### Calculated band gaps for crystals that contain tellurium

Calculated quantities: band gaps. Set: 9 crystals that contain tellurium. Method: LDA. Program: CP2K 2026.2. Atomic positions and cell parameters were taken from a preceding PBEsol relaxation. Mean atomic masses are obtained from the formulas, not from the calculations.

```
crystal      structure  mean atomic mass (u)  band gap (eV)
In2TeS          P2_1/m                 97.32           0.40
GaIn2TlTe4        I222                126.77           0.00
KAlTe2          I4/mcm                 80.32           1.54
Sc2Ni2SnTe         R3m                 75.60           0.24
Sn8Te7S           Pmmm                117.18           0.00
In2TeS            Fmmm                 97.32           0.00
Zn5TeSeS3         Imm2                 62.97           1.00
Ge3SnTe2Se2         Cm                 93.72           0.37
Ge2SnTe2Se          P1                 99.69           0.33
```

Of the crystals in the table, 3 contain indium. Their mean band gap is 0.13 eV, compared with 0.58 eV for the others. In general, where the mean atomic mass is higher, the band gap is smaller. Compare In2TeS (P2_1/m) (mean atomic mass 97.32 u, band gap 0.40 eV) with Sc2Ni2SnTe (mean atomic mass 75.60 u, band gap 0.24 eV). Here the crystal with the higher mean atomic mass has the larger band gap.

Band gaps calculated with LDA are usually smaller than measured ones.